**The mean nearest-neighbour distance and density of states at the Fermi level of crystals of space group C2/m**

The following table gives the calculated mean nearest-neighbour distance and density of states at the Fermi level of 7 crystals of space group C2/m. The calculations were carried out with PBE in CP2K.

```
crystal	mean nearest-neighbour distance (Å)	DOS at the Fermi level (states/eV per atom)
Zn5Ni4Pt	2.52	0.280
SrZrC4	1.70	0.280
LaZrC4	1.70	0.270
SrHfC4	1.70	0.253
Si2C	1.82	0.184
Si2Pb	2.46	0.054
Nb2S5	2.30	0.034
```

The values of the mean nearest-neighbour distance are scattered without apparent order when they are set against the density of states at the Fermi level. When the 4 crystals that contain carbon are taken separately, their densities of states at the Fermi level average 0.247 states/eV per atom. The other crystals average 0.123 states/eV per atom.